## Band gap, density and lattice parameter a of crystals of space group Fd-3m

This table contains 6 crystals of space group Fd-3m together with their band gap, density and lattice parameter a, each calculated with rSCAN as implemented in VASP 6.6.1.

| crystal | band gap (eV) | density (g/cm³) | a (Å) |
|---|---|---|---|
| Zr3ZnCu2 | 0.00 | 7.4 | 11.85 |
| TiS2 | 0.00 | 3.2 | 9.79 |
| Hf3N4 | 1.30 | 10.8 | 9.01 |
| V2Si2O7 | 1.46 | 4.8 | 9.10 |
| Sc2Si2O7 | 4.31 | 4.3 | 9.28 |
| Al2Si2O7 | 4.56 | 4.1 | 8.97 |

The band gap tends to decrease as the lattice parameter a increases: crystals whose lattice parameter a is larger mostly have a smaller band gap. Sc2Si2O7 and Hf3N4 do not follow this trend. Sc2Si2O7 has the larger lattice parameter a (9.28 Å against 9.01 Å), but its band gap is larger (4.31 eV against 1.30 eV).